### The band gaps of crystals of space group Pmm2 that contain oxygen

The following data cover 8 crystals of space group Pmm2 that contain oxygen. Their band gaps were calculated with PBE, using VASP 6.6.1. Before these calculations, the crystal structures were relaxed with PBEsol. Mean atomic masses are taken from the formulae and do not come from the calculations.

```
crystal     band gap (eV)  mean atomic mass (u)
SrCaTi2O6            2.01                  31.9
KTiSeO               0.00                  45.5
CrW3O12              0.00                  49.7
W3SeO12              0.71                  51.4
ZrHf2SnO8            2.64                  57.9
ZrHf3O8              4.47                  62.9
HfTa3Se3O5           0.00                  86.5
HfTa3Se7O            0.00                 107.5
```

There is no evident connection here between mean atomic mass and band gap.